Collected here are 10 point defects in crystals that contain nitrogen together with their gap between filled and empty levels and maximum atomic spin moment, as calculated in VASP with HSE06. Before these calculations, the structures were relaxed with PBEsol, which is not the method used for the values themselves.

```
crystal     crystal structure                                       defect  gap between filled and empty levels (eV)  max. spin moment of an atom (μB)
Si3N4                  P6_3/m    N vacancy (site 2 of 2), cell of 27 atoms                                      0.00                              0.11
Ge3N4                   I-43d             F interstitial, cell of 29 atoms                                      0.00                              0.12
AlN                  wurtzite                   Sn-doped, cell of 48 atoms                                      0.61                              0.18
ScInN2                  P-3m1   Sc vacancy (site 1 of 2), cell of 35 atoms                                      0.00                              0.27
Si2Ge3SnN8                 Pm                                     16.7% Al                                      0.00                              0.28
Si2GeN4                P2_1/m                                       25% Sb                                      0.65                              0.30
LiH2N                     I-4  Li vacancy (13-fold site), cell of 31 atoms                                      1.25                              0.35
YScInN3                  P3m1                 Sc vacancy, cell of 23 atoms                                      0.00                              0.38
Si3Ge3N8                  P-6                    C-doped, cell of 28 atoms                                      1.86                              0.41
NiCN2                    Cmcm                    O-doped, cell of 32 atoms                                      0.87                              1.55
```

Among these crystals, the N vacancy in Si3N4 has the smallest maximum atomic spin moment, 0.11 μB, and O-doped NiCN2 the largest, 1.55 μB. The maximum atomic spin moment and the gap between filled and empty levels largely go together: a larger maximum atomic spin moment usually comes with a larger gap between filled and empty levels. One exception is the Sc vacancy in YScInN3, which has a larger maximum atomic spin moment than Sn-doped AlN (0.38 μB against 0.18 μB) but a smaller gap between filled and empty levels (0.00 eV against 0.61 eV).